Surface energy and mean nearest-neighbour distance of films with (010) faces

The surface energy and mean nearest-neighbour distance given here for 7 films with (010) faces came from PET-MAD-S 1.6 calculations run in UPET.

| crystal | crystal structure | film | surface energy (J/m²) | mean nearest-neighbour distance (Å) |
|---|---|---|---|---|
| GaInAsP(010) | Cm | 8.1 Å | 0.651 | 2.423 |
| LiBC5(010) | Amm2 | 7.6 Å | 3.573 | 1.479 |
| PdPtGe2(010) | Pmn2_1 | 17.2 Å | 1.369 | 2.486 |
| LaSi(010) | Pnma | 4.0 Å | 0.989 | 2.667 |
| Pt2SiGe(010) | Pmc2_1 | 11.9 Å | 1.767 | 2.405 |
| Al2In2As3P(010) | Cm | 6.1 Å | 0.725 | 2.453 |
| Ti2TaC3(010) | Immm | 6.6 Å | 1.926 | 2.135 |

A higher surface energy tended to go with a smaller mean nearest-neighbour distance in this table. Not every pair followed it. PdPtGe2(010) had a higher surface energy than GaInAsP(010) (1.369 J/m² against 0.651 J/m²), but a mean nearest-neighbour distance of 2.486 Å, which was larger than the 2.423 Å of GaInAsP(010). The mean nearest-neighbour distance was largest for LaSi(010) and smallest for LiBC5(010), with values of 2.667 Å and 1.479 Å.